Values of maximum gap near the Fermi level and distance to the site's neighbours for 10 point defects in crystals that contain sulfur follow. They were calculated with PBEsol in VASP 6.6.1.

| crystal | crystal structure | defect | max. gap near the Fermi level (eV) | mean distance to neighbours (Å) |
|---|---|---|---|---|
| LuSF | R-3m | 12.5% Zr | 1.646 | 2.60 |
| Ga2HgS4 | I-4 | 10% Si, +1% biaxial strain in the (001) plane | 1.621 | 2.15 |
| Mo2SeS3 | – | 16.7% P, sheet | 1.489 | 2.41 |
| SiPbS3 | R3c | 25% Bi | 1.421 | 2.57 |
| Lu2CdS4 | spinel | Hf-doped, cell of 28 atoms | 0.952 | 2.55 |
| CdPbS2 | Pmn2_1 | 12.5% Bi | 0.854 | 2.86 |
| B6SeC3S2 | – | Te-doped, sheet, cell of 36 atoms | 0.723 | 2.25 |
| Cd3HgS4 | P-43m | Zn-doped, cell of 32 atoms | 0.713 | 2.35 |
| MgHgS2 | R3m | Ga-doped, +1.5% biaxial strain in the (0001) plane, cell of 28 atoms | 0.709 | 2.31 |
| TiSn4S10 | – | 10% Cl, sheet | 0.694 | 2.65 |

The distance to the site's neighbours ranges from 2.15 Å for Ga2HgS4 with 10% Si to 2.86 Å for CdPbS2 with 12.5% Bi. The maximum gap near the Fermi level does not follow the distance to the site's neighbours in any clear way here. Mean distance to the site's neighbours: 2.27 Å for the 3 crystals that contain mercury, 2.56 Å for the rest. The distance to the site's neighbours hardly separates SiPbS3 with 25% Bi (2.57 Å) from Hf-doped Lu2CdS4 (2.55 Å), while the maximum gap near the Fermi level does, at 1.421 eV and 0.952 eV.